# Table of lattice parameter c, mean nearest-neighbour distance and density for crystals of the WC type

Listed here are 19 crystals of the WC type together with their lattice parameter c, mean nearest-neighbour distance and density, each obtained from a PET-OMAD-S calculation in UPET 0.3.1.

<table>
<tr><th>crystal</th><th>c (Å)</th><th>mean nearest-neighbour distance (Å)</th><th>density (g/cm³)</th></tr>
<tr><td>MgZn</td><td>4.4052</td><td>2.820</td><td>4.20</td></tr>
<tr><td>GaP</td><td>3.1559</td><td>2.581</td><td>4.89</td></tr>
<tr><td>ZnAl</td><td>4.5807</td><td>2.806</td><td>4.90</td></tr>
<tr><td>LaY</td><td>5.8054</td><td>3.574</td><td>5.77</td></tr>
<tr><td>ZrTi</td><td>4.8250</td><td>2.992</td><td>5.88</td></tr>
<tr><td>YN</td><td>3.0179</td><td>2.438</td><td>5.95</td></tr>
<tr><td>CrN</td><td>2.5479</td><td>1.996</td><td>7.01</td></tr>
<tr><td>TaSn</td><td>2.8077</td><td>2.758</td><td>8.96</td></tr>
<tr><td>MoGe</td><td>3.5466</td><td>2.552</td><td>9.02</td></tr>
<tr><td>FeCo</td><td>3.8725</td><td>2.388</td><td>9.70</td></tr>
<tr><td>ZrHf</td><td>5.0445</td><td>3.119</td><td>10.15</td></tr>
<tr><td>RhMo</td><td>4.4192</td><td>2.714</td><td>11.59</td></tr>
<tr><td>TaAs</td><td>3.4608</td><td>2.606</td><td>12.45</td></tr>
<tr><td>HfN</td><td>2.8773</td><td>2.279</td><td>13.68</td></tr>
<tr><td>CuAu</td><td>4.2839</td><td>2.683</td><td>14.90</td></tr>
<tr><td>CdPt</td><td>4.5112</td><td>2.820</td><td>15.21</td></tr>
<tr><td>OsMo</td><td>4.4514</td><td>2.733</td><td>16.32</td></tr>
<tr><td>RuRe</td><td>4.3527</td><td>2.683</td><td>17.13</td></tr>
<tr><td>PdIr</td><td>4.4614</td><td>2.719</td><td>17.37</td></tr>
</table>

Crystals with a larger lattice parameter c mostly also have a larger mean nearest-neighbour distance. Not every pair follows the pattern. For FeCo and TaSn, the lattice parameters c are 3.8725 Å and 2.8077 Å, so FeCo has the larger lattice parameter c, yet the mean nearest-neighbour distances are 2.388 Å and 2.758 Å, and the mean nearest-neighbour distance of FeCo is the smaller one. At 3.574 Å, the mean nearest-neighbour distance of LaY is the largest listed here. The smallest value, 1.996 Å, is that of CrN.